# Values of lattice parameter a and longitudinal speed of sound for crystals of space group Pm-3m

The table below holds the lattice parameter a and longitudinal speed of sound of 14 crystals of space group Pm-3m. All values were calculated with LDA in GPAW 26.7.0.

| crystal | a (Å) | longitudinal speed of sound (km/s) |
|---|---|---|
| Ca3ZnO4 | 4.61 | 7.731 |
| Ca3PN | 4.62 | 7.440 |
| Ti3InN4 | 4.30 | 8.662 |
| Sc4Sb3As | 5.65 | 4.940 |
| MgPb3Se4 | 5.92 | 3.667 |
| Hf3NbC4 | 4.54 | 6.868 |
| Y4P3S | 5.52 | 6.375 |
| Ca3BiN | 4.79 | 5.162 |
| CsLi3Br4 | 6.19 | 3.223 |
| Ti3InC | 4.16 | 7.028 |
| HfNb3C4 | 4.45 | 8.046 |
| CaB6 | 4.09 | 10.451 |
| Ca3AsN | 4.66 | 6.609 |
| Ca3SbN | 4.75 | 6.035 |

Where the lattice parameter a is larger, the longitudinal speed of sound is mostly lower. A counterexample is Ca3ZnO4, whose lattice parameter a of 4.61 Å is larger than the 4.16 Å of Ti3InC, while its longitudinal speed of sound, 7.731 km/s, is higher than the 7.028 km/s found for Ti3InC. The series Ca3PN 7.440 km/s, Ca3AsN 6.609 km/s, Ca3SbN 6.035 km/s, Ca3BiN 5.162 km/s changes one element down a group, and the longitudinal speed of sound decreases at each step.